# Calculated maximum zone-centre phonon frequency without LO shift and mean nearest-neighbour distance for crystals of space group I-4m2

For 16 crystals of space group I-4m2 I calculated the maximum zone-centre phonon frequency without LO shift and mean nearest-neighbour distance with SevenNet-0, using SevenNet. The results are in the table.

| crystal | max. phonon at Γ, no LO shift (cm⁻¹) | mean nearest-neighbour distance (Å) |
|---|---|---|
| GeBi2Te4 | 101.8 | 3.075 |
| PbSb2Te4 | 100.1 | 3.073 |
| YGeSbTe4 | 147.6 | 3.050 |
| InAgAu2 | 116.0 | 2.966 |
| ScGeSbSe4 | 159.6 | 2.765 |
| TiAl2Ag | 284.2 | 2.762 |
| AlIn6As7 | 309.4 | 2.640 |
| Mg4SbI2N | 698.8 | 2.536 |
| HfVNiSi2 | 500.4 | 2.457 |
| Zn3TeS2 | 270.8 | 2.434 |
| Ga5AsP4 | 326.0 | 2.394 |
| HfVO4 | 573.6 | 1.985 |
| Sc3Ge2N3O4 | 947.8 | 1.976 |
| TiVO4 | 481.6 | 1.937 |
| HfSiO4 | 757.5 | 1.846 |
| CsKNClO8 | 988.0 | 1.693 |

There was a general tendency for a larger mean nearest-neighbour distance to go with a lower maximum zone-centre phonon frequency without LO shift. Mg4SbI2N and Ga5AsP4 did not fit this. The mean nearest-neighbour distance of Mg4SbI2N was larger (2.536 Å against 2.394 Å), but its maximum zone-centre phonon frequency without LO shift was higher, 698.8 cm⁻¹ against 326.0 cm⁻¹. CsKNClO8 had the highest maximum zone-centre phonon frequency without LO shift in the table (988.0 cm⁻¹), and PbSb2Te4 had the lowest maximum zone-centre phonon frequency without LO shift (100.1 cm⁻¹). Taking only the 3 crystals that contain nitrogen, I got a mean maximum zone-centre phonon frequency without LO shift of 878.2 cm⁻¹. The others gave a mean of 317.6 cm⁻¹. A close pair in mean nearest-neighbour distance was HfVO4 and Sc3Ge2N3O4, at 1.985 Å and 1.976 Å. Their maximum zone-centre phonon frequency without LO shift was not close at all: 573.6 cm⁻¹ and 947.8 cm⁻¹.

The calculations did not establish that every crystal here can be made. Several are known only on paper.